### Films with (110) faces: electron affinity and ionisation energy

The table below lists 9 films with (110) faces with their electron affinity and ionisation energy, all calculated with AM05 in SIESTA 5.4.2. The geometries come from an earlier relaxation with PBE.

```
crystal       crystal structure             film  electron affinity (eV)  ionisation energy (eV)
PtF4(110)                  Fdd2           13.5 Å                     8.1                     8.1
ZnSe(110)           zinc blende           12.2 Å                     3.9                     5.8
InCuSe2(110)              I-42d            6.2 Å                     4.2                     5.1
GePb(110)           zinc blende            4.6 Å                     3.8                     4.2
Ge(110)                 diamond  4.1 Å, H-capped                     3.0                     4.8
GeSn(110)           zinc blende  4.4 Å, H-capped                     3.2                     4.8
SiO2(110)                   I-4           12.5 Å                     4.3                     8.1
MgO(110)            zinc blende            4.9 Å                     2.3                     4.9
GaAgSe2(110)              I-42d            6.4 Å                     4.1                     5.7
```

Looking at the electron affinity, PtF4(110) comes out on top with 8.1 eV, and MgO(110) comes last with 2.3 eV. Broadly speaking, the crystals whose electron affinity is larger are also the ones whose ionisation energy is higher. For GePb(110) against MgO(110) it works the other way: the larger electron affinity belongs to GePb(110) (3.8 eV against 2.3 eV), but the ionisation energy of GePb(110) is lower (4.2 eV against 4.9 eV). We see this again when comparing InCuSe2(110) with ZnSe(110). The electron affinity is 4.2 eV for InCuSe2(110) and 3.9 eV for ZnSe(110), and the ionisation energy is 5.1 eV and 5.8 eV respectively, so InCuSe2(110) combines the larger electron affinity with the lower ionisation energy of the two.